## Calculated band gap and mean nearest-neighbour distance for crystals that contain silicon

Here you will find 16 crystals that contain silicon together with their band gap and mean nearest-neighbour distance. Every value comes from a BLYP calculation run in Quantum ESPRESSO 7.5.

| crystal | band gap (eV) | mean nearest-neighbour distance (Å) |
|---|---|---|
| Ti2PtSi2 (P4/mbm) | 0.00 | 2.4971 |
| TiIrSi2 (P4/mmm) | 0.00 | 2.7010 |
| Ti2IrSi2 (P4/mbm) | 0.00 | 2.5081 |
| TiNiSi2 (P4/mmm) | 0.00 | 2.6480 |
| TiPtSi2 (P4/mmm) | 0.00 | 2.7285 |
| FeRu2Si (Heusler) | 0.00 | 2.5996 |
| Si3C (P-4m2) | 0.00 | 2.1035 |
| ZrSiO4 (Cmmm) | 1.48 | 1.8820 |
| SnSiO4 (Cmmm) | 1.59 | 1.8695 |
| SiC3 (P-4m2) | 1.82 | 1.7181 |
| HfSiO4 (Cmmm) | 1.92 | 1.8787 |
| SiC (P6_3mc) | 2.09 | 1.9121 |
| LaNbSiGeO8 (I-4m2) | 2.14 | 1.8186 |
| LaNbSi2O8 (I-4m2) | 2.17 | 1.7668 |
| SiGeO4 (Cmmm) | 2.41 | 1.8392 |
| SiO2 (P6_322) | 5.40 | 1.6271 |

On the whole, band gap and mean nearest-neighbour distance move in opposite directions here: a larger band gap usually comes with a smaller mean nearest-neighbour distance. One exception is SiC. Its band gap is larger than that of SnSiO4 (2.09 eV against 1.59 eV), yet its mean nearest-neighbour distance is larger (1.9121 Å against 1.8695 Å). SiGeO4 likewise does not follow the tendency when set against SiC3. With 2.41 eV, its band gap is larger than the 1.82 eV of SiC3, while its mean nearest-neighbour distance is larger, at 1.8392 Å compared with 1.7181 Å. The mean nearest-neighbour distance spans from 1.6271 Å for SiO2 up to 2.7285 Å for TiPtSi2.

Band gaps calculated with BLYP are usually smaller than measured ones.